Point defects in crystals that contain zinc: distance to the site's neighbours and change in volume per atom

The table lists the distance to the site's neighbours and change in volume per atom of 10 point defects in crystals that contain zinc, calculated with PET-OMat-S+D3(BJ) in UPET.

| crystal | crystal structure | defect | mean distance to neighbours (Å) | change in volume (%) |
|---|---|---|---|---|
| ZnO | wurtzite | 4.17% Al | 1.802 | -0.450 |
| MgZn4O5 | I4/mmm | Sn-doped, cell of 50 atoms | 2.322 | 2.615 |
| Zn4SeS3 | P3m1 | 8.33% As | 2.361 | 1.054 |
| ZnCd3S4 | P-43m | Li-doped, cell of 32 atoms | 2.387 | 0.215 |
| ZnHg4Se5 | R3m | 8.33% Ga | 2.462 | -1.168 |
| ZrZnN2 | P3m1 | Ge-doped, cell of 36 atoms | 2.535 | 2.919 |
| Zn3Te2Se | Cm | 5.56% Ga | 2.625 | 0.402 |
| Zn6TeS5 | P3m1 | Br-doped, cell of 48 atoms | 2.650 | 1.675 |
| ZnHgSeS | P3m1 | I-doped, cell of 36 atoms | 2.852 | 1.877 |
| MgZnHgTe3 | Imm2 | 6.67% Cl | 2.958 | 0.297 |

The data give no consistent trend linking distance to the site's neighbours to change in volume per atom. MgZnHgTe3 with 6.67% Cl has the largest distance to the site's neighbours in the table (2.958 Å), and ZnO with 4.17% Al has the smallest distance to the site's neighbours (1.802 Å). Crystals that contain mercury (3 in total) show a mean distance to the site's neighbours of 2.757 Å, compared with 2.383 Å for the others.